**Crystals of space group Amm2 that contain phosphorus: calculated minimum optical phonon frequency, mean nearest-neighbour distance and maximum zone-centre phonon frequency without LO shift**

Calculated with SevenNet-0 in SevenNet 0.13.0, the minimum optical phonon frequency, mean nearest-neighbour distance and maximum zone-centre phonon frequency without LO shift of 8 crystals of space group Amm2 that contain phosphorus are collected in the table below.

```
crystal    min. optical phonon at Γ (cm⁻¹)  mean nearest-neighbour distance (Å)  max. phonon at Γ, no LO shift (cm⁻¹)
In4SbP3                               45.2                                2.614                                   284
Ta2NbP3                               70.1                                2.543                                   296
Ga3InP4                               61.0                                2.408                                   344
Au2PbSbP                             -39.2                                2.528                                   350
Au2PbAsP                             -39.5                                2.501                                   367
Al4As3P                               87.7                                2.428                                   372
FeNi2MoP2                            -88.3                                2.259                                   384
ScBP2                               -426.6                                2.096                                   832
```

Mean nearest-neighbour distance ranges from 2.096 Å for ScBP2 up to 2.614 Å for In4SbP3. As a general tendency, a higher maximum zone-centre phonon frequency without LO shift goes with a smaller mean nearest-neighbour distance in this table. Against the tendency, Au2PbAsP shows a higher maximum zone-centre phonon frequency without LO shift than Ga3InP4 (367 cm⁻¹ vs. 344 cm⁻¹), while its mean nearest-neighbour distance is larger (2.501 Å vs. 2.408 Å).

Negative entries in the phonon frequency table denote imaginary frequencies. Any such entry means the structure is not stable in this form.